All values of surface energy and mean nearest-neighbour distance in the table refer to 17 films with (10-10) faces and were computed with MACE at the MACE-MPA-0 level.

\begin{tabular}{lrrrr}
\hline
crystal & crystal structure & film & surface energy (J/m²) & mean nearest-neighbour distance (Å) \\
\hline
MgTe(10-10) & wurtzite & 12.0 Å & 0.28 & 2.765 \\
HgSe(10-10) & P3\_221 & 4.9 Å & 0.33 & 2.641 \\
CrTe(10-10) & NiAs type & 10.7 Å & 0.47 & 2.829 \\
CuAu5Sn6(10-10) & P-3m1 & 7.6 Å & 0.49 & 2.762 \\
NiS(10-10) & NiAs type & 14.9 Å & 0.53 & 2.353 \\
Li3Al2GaO6(10-10) & P31m & 9.3 Å & 0.99 & 1.785 \\
ScAl2GaO6(10-10) & P-3m1 & 8.2 Å & 1.04 & 1.870 \\
SiO2(10-10) & R32 & 4.6 Å & 1.06 & 1.620 \\
AuPt(10-10) & R-3m & 4.9 Å & 1.17 & 2.715 \\
BP(10-10) & wurtzite & 8.3 Å & 1.45 & 1.902 \\
ThRh2(10-10) & P6\_3/mmc & 8.1 Å & 1.52 & 2.720 \\
Hf(10-10) & hcp & 16.6 Å & 1.83 & 3.083 \\
Cr2GaC(10-10) & P6\_3/mmc & 12.3 Å & 2.43 & 2.106 \\
Ti2CrN3(10-10) & P-3m1 & 7.8 Å & 2.44 & 1.952 \\
MnFe2(10-10) & P-3m1 & 10.2 Å & 2.75 & 2.401 \\
TiVC2(10-10) & R-3m & 3.5 Å & 2.84 & 2.009 \\
WMo2(10-10) & CdI2 type & 11.5 Å & 3.12 & 2.655 \\
\hline
\end{tabular}

The surface energy ranges from 0.28 J/m² for MgTe(10-10) to 3.12 J/m² for WMo2(10-10). The data do not reveal a clear dependence of the surface energy on the mean nearest-neighbour distance. With mean nearest-neighbour distances of 2.641 Å and 2.655 Å, HgSe(10-10) and WMo2(10-10) are nearly alike in this respect, whereas their surface energies, 0.33 J/m² and 3.12 J/m², are clearly not.